## Crystals that contain niobium: mean nearest-neighbour distance and density

With PET-MAD-S 1.6 in UPET, we calculate the mean nearest-neighbour distance and density of 10 crystals that contain niobium and list them below. We obtain the mean atomic mass from the formula alone, not from the calculations. Such calculations say nothing about whether each crystal can be made. Some of the crystals listed exist only on paper.

```
crystal	structure	mean nearest-neighbour distance (Å)	mean atomic mass (u)	density (g/cm³)
Nb2VN3	P-3m1	2.1376	46	7.7
NbW2	CdI2 type	2.7769	154	15.3
Na4NbSbAs4	I222	2.6856	61	3.6
Ta2Nb2TeC2S	Pmm2	2.3898	91	10.2
Hf3Ti2Nb2C7	Imm2	2.2280	64	9.3
Nb2O5	Pmmn	1.8536	38	4.5
NbAlB4	Pmmm	1.9623	27	5.1
Nb3Si	Cu3Au type	2.8761	77	7.6
LiNbO2	P6_3/mmc	2.1197	33	5.7
Nb2CN	Cmmm	2.1945	53	7.9
```

The mean nearest-neighbour distance is largest for Nb3Si and smallest for Nb2O5: 2.8761 Å against 1.8536 Å. Where the mean atomic mass is higher, the mean nearest-neighbour distance tends to be larger too. The tendency fails for NbW2 against Nb3Si: the mean atomic mass of NbW2 is higher (154 u versus 77 u), and still its mean nearest-neighbour distance is smaller (2.7769 Å versus 2.8761 Å).